**Substitution energy, change in volume per atom and distance to the site's neighbours of tin-doped crystals**

The following table collects substitution energy, change in volume per atom and distance to the site's neighbours for 12 tin-doped crystals. These are calculated values, obtained with SevenNet-0 using SevenNet.

```
crystal    crystal structure                                                               defect  substitution energy (eV)  change in volume (%)  mean distance to neighbours (Å)
C                       Ia-3                                           Sn-doped, cell of 32 atoms                     6.013                   8.4                            1.974
BPO4                     I-4                                           Sn-doped, cell of 30 atoms                     5.319                   7.4                            1.948
InN              zinc blende                                           Sn-doped, cell of 32 atoms                    -0.107                  -0.7                            2.109
AlIn5N6                   Cm                                           Sn-doped, cell of 36 atoms                     0.031                  -0.3                            2.118
BaPdSiGe2               I4mm                                           Sn-doped, cell of 25 atoms                     0.030                   1.7                            2.765
AlGa2As3               I-4m2  Sn-doped, −1.2% biaxial strain in the (001) plane, cell of 30 atoms                     0.819                   1.0                            2.629
Ge                  P6_3/mmc                                           Sn-doped, cell of 32 atoms                     0.196                   1.6                            2.620
Tl                       hcp   Sn-doped, −1% biaxial strain in the (0001) plane, cell of 36 atoms                    -0.005                  -0.2                            3.482
AlGa2P3                 P3m1                                           Sn-doped, cell of 24 atoms                     0.803                   1.9                            2.539
SiGe2                   C2/m                                           Sn-doped, cell of 24 atoms                     0.374                   1.9                            2.579
YGaO3                   Pnma                                           Sn-doped, cell of 40 atoms                     1.696                   2.2                            2.086
In2O3                   Ia-3                                           Sn-doped, cell of 40 atoms                     0.012                   0.2                            2.128
```

Of all the crystals listed, Sn-doped C has the highest substitution energy, at 6.013 eV. The lowest substitution energy belongs to Sn-doped InN, at -0.107 eV. If we compare the change in volume per atom with the substitution energy, we see a general tendency for a larger change in volume per atom to come with a higher substitution energy. An exception is Sn-doped BaPdSiGe2. Its change in volume per atom (1.7 %) is larger than that of Sn-doped AlGa2As3 (1.0 %), while its substitution energy (0.030 eV) is lower than that of Sn-doped AlGa2As3 (0.819 eV). Each defect is neutral, and its energy is calculated for an exchange of atoms with the pure elements.